The table below has 9 films that contain gold in it. The columns are mean nearest-neighbour distance and surface energy. None of it is measured. It all comes from PET-OMat-S runs in UPET.

| crystal | crystal structure | film | mean nearest-neighbour distance (Å) | surface energy (J/m²) |
|---|---|---|---|---|
| Al5Cu4Au(010) | Cm | 6.2 Å | 2.510 | 1.113 |
| InAuTeSe(11-20) | R3m | 9.1 Å | 2.618 | 0.077 |
| CuAuSnBi(11-20) | P3m1 | 4.4 Å | 2.621 | 0.469 |
| AlAuTe2(11-20) | P3m1 | 6.6 Å | 2.656 | 0.054 |
| AuTeI(001) | P2_1/c | 10.7 Å | 2.662 | 0.078 |
| FeAuTe2(10-10) | P-3m1 | 14.3 Å | 2.690 | 0.265 |
| In2Au3Sb5(11-20) | R3m | 6.7 Å | 2.754 | 0.220 |
| Mg3Au(0001) | P-3c1 | 12.9 Å | 2.775 | 0.779 |
| Ag2Au(0001) | CdI2 type | 14.5 Å | 2.923 | 0.781 |

In this set of crystals, the surface energy and the mean nearest-neighbour distance don't show a clear connection. The mean nearest-neighbour distance runs from 2.510 Å for Al5Cu4Au(010) up to 2.923 Å for Ag2Au(0001).